**Calculated distance to the site's neighbours, change in volume per atom and substitution energy for indium-doped crystals that contain selenium**

Below you'll find distance to the site's neighbours, change in volume per atom and substitution energy for 9 indium-doped crystals that contain selenium. These are calculated values (rVV10, run in the unnamed code).

| crystal | crystal structure | defect | mean distance to neighbours (Å) | change in volume (%) | substitution energy (eV) |
|---|---|---|---|---|---|
| ZrSeS | Cm | In-doped, cell of 36 atoms | 2.752 | −0.01 | 4.0 |
| W3MoTeSe7 | Cm | In-doped, cell of 24 atoms | 2.800 | 3.63 | 3.4 |
| TiSnSeS3 | P3m1 | In-doped, cell of 36 atoms | 2.765 | 1.63 | 2.9 |
| TiSe2 | R-3m | In-doped, cell of 36 atoms | 2.776 | 1.61 | 2.8 |
| Hf2SnSe3S3 | P3m1 | In-doped, cell of 36 atoms | 2.661 | −0.72 | 0.4 |
| Ta2Sn3Se10 | C2/m | In-doped, cell of 30 atoms | 2.813 | 0.29 | 0.0 |
| CdSnTeSe | R3m | In-doped, cell of 28 atoms | 3.137 | −0.33 | 0.0 |
| Bi4Se3 | R-3m | In-doped, cell of 28 atoms | 2.983 | −0.92 | −0.1 |
| HgSnTeSe | Pm | In-doped, −1.6% biaxial strain in the (100) plane, cell of 32 atoms | 3.059 | −0.02 | −0.7 |

The distance to the site's neighbours and the substitution energy tend to move in opposite directions here. Where the distance to the site's neighbours is larger, the substitution energy is usually lower. In-doped W3MoTeSe7 doesn't fit that tendency. Its distance to the site's neighbours is larger than that of In-doped Hf2SnSe3S3 (2.800 Å against 2.661 Å), yet its substitution energy is higher (3.4 eV against 0.4 eV).